Volume per atom, density and formation energy of crystals that contain zirconium

Below, the table shows the volume per atom, density and formation energy of 8 crystals that contain zirconium, as we calculate them with PBEsol in the unnamed plane-wave code.

\begin{tabular}{lrrr}
\hline
crystal & volume per atom (Å³) & density (g/cm³) & formation energy (eV/atom) \\
\hline
Zr3Si (P4\_2/n) & 20.0 & 6.27 & -0.6153 \\
ZrTiSi (R3m) & 19.0 & 4.88 & -0.2901 \\
ZrHfCN (P3m1) & 12.1 & 10.17 & -1.3044 \\
Zr3HfN4 (P4/mmm) & 11.7 & 9.02 & -1.9184 \\
Zr2NbCN2 (P-3m1) & 11.6 & 7.51 & -1.3667 \\
Zr3SnO8 (Pm-3m) & 10.9 & 6.61 & -2.9536 \\
ZrHfGeSnO8 (I-4) & 10.9 & 7.50 & -2.6142 \\
ZrTi3N4 (Cmmm) & 10.0 & 6.06 & -1.8802 \\
\hline
\end{tabular}

- The formation energy ranges from -2.9536 eV/atom for Zr3SnO8 up to -0.2901 eV/atom for ZrTiSi.
- As a rule, the table shows a larger volume per atom for crystals whose formation energy is higher.
- ZrTi3N4 does not follow this trend. Its formation energy is higher than that of Zr3SnO8 (-1.8802 eV/atom against -2.9536 eV/atom), but its volume per atom is smaller (10.0 Å³ against 10.9 Å³).

These calculations cannot tell whether every crystal here can actually be made. Some exist only on paper.